Calculated formation energy and volume per atom of crystals of three elements

Given: the formation energy and volume per atom of 10 crystals of three elements, as calculated with r2SCAN+SOC in the unnamed code.

```
crystal   structure  formation energy (eV/atom)  volume per atom (Å³)
CuAg5Sn6        R-3                       0.095                  22.4
AuPdSn2       P-3m1                      −0.335                  21.2
Ga5In3N8       P3m1                      −0.366                  12.9
AlWSe4         Cmmm                      −0.374                  22.5
AlIn3Se4      Pm-3m                      −0.472                  24.2
ThB2C          R-3m                      −0.617                  12.4
Lu2BiP       P4/nmm                      −0.968                  28.5
Hf2TiC3      I4/mmm                      −1.060                  11.8
ThSbS        P4/nmm                      −1.543                  25.2
ScTaN2     P6_3/mmc                      −1.868                  10.7
```

The volume per atom gives no clear guide to the formation energy here. The largest volume per atom belongs to Lu2BiP, at 28.5 Å³, and the smallest volume per atom to ScTaN2, at 10.7 Å³.